For each of 8 films with (100) faces the table gives minimum direct gap, electron affinity and ionisation energy from revPBE calculations run in GPAW 26.7.0. Geometries come from an earlier relaxation with PBE.

```
crystal,crystal structure,film,minimum direct gap (eV),electron affinity (eV),ionisation energy (eV)
HfO2(100),P4_2/nmc,3.6 Å,3.991,2.072,6.021
ZrO2(100),P4_2/nmc,7.2 Å,3.603,2.309,5.873
Al4GaAs2P3(100),Imm2,4.0 Å,2.180,3.566,5.723
AlGa4P5(100),Imm2,3.9 Å,2.093,3.561,5.654
Ga3As2P(100),Imm2,4.0 Å,1.972,3.358,5.173
GaPSe4(100),I-4,9.0 Å,1.431,4.154,5.410
AlGa2P2N(100),Imm2,3.6 Å,1.187,3.941,5.127
SnPb4Te4Se(100),Imm2,4.6 Å,1.126,3.244,4.296
```

In this table, a higher ionisation energy usually comes with a larger minimum direct gap. Not every pair fits. Although the ionisation energy of GaPSe4(100) is higher than that of Ga3As2P(100) (5.410 eV, 5.173 eV), its minimum direct gap, 1.431 eV, is smaller than the 1.972 eV of Ga3As2P(100). The ionisation energy ranges from 4.296 eV for SnPb4Te4Se(100) to 6.021 eV for HfO2(100).